Density and lattice parameter a across crystals of space group I4/mmm that contain arsenic

For 18 crystals of space group I4/mmm that contain arsenic, the density and lattice parameter a were calculated with SevenNet-l3i5 using SevenNet, and the results are collected below. The column for the mean atomic mass is taken from the formula rather than from the calculations.

```
crystal,density (g/cm³),a (Å),mean atomic mass (u)
Ba4As2O,4.989,5.22,102.2
Sr4As2O,4.352,4.88,73.8
BaYAs,5.697,4.44,100.4
SrPd2As2,7.303,4.44,90.1
LaPd2As2,8.345,4.35,100.3
NdPd2As2,8.623,4.30,101.4
BaCu2As2,6.564,4.29,82.9
BaRu2As2,7.416,4.21,97.9
BaZn2As2,5.798,4.18,83.6
SrNi2As2,6.536,4.16,71.0
EuNi2As2,8.127,4.11,83.8
BaRh2As2,7.446,4.10,98.6
LaCo2As2,7.755,4.07,81.3
CaCo2As2,6.138,4.01,61.6
BaFe2As2,6.600,3.99,79.8
CaFe2As2,5.996,3.99,60.3
BaCo2As2,6.676,3.98,81.0
SrFe2As2,6.325,3.97,69.8
```

- The lattice parameter a ranges from 3.97 Å for SrFe2As2 up to 5.22 Å for Ba4As2O.
- As a rule, the mean atomic mass and the lattice parameter a go up together here, though not in every case.
- BaRh2As2 and Sr4As2O go against this: BaRh2As2 has a mean atomic mass of 98.6 u and Sr4As2O one of 73.8 u, but the lattice parameter a is 4.10 Å for BaRh2As2 and 4.88 Å for Sr4As2O, so that of BaRh2As2 is smaller.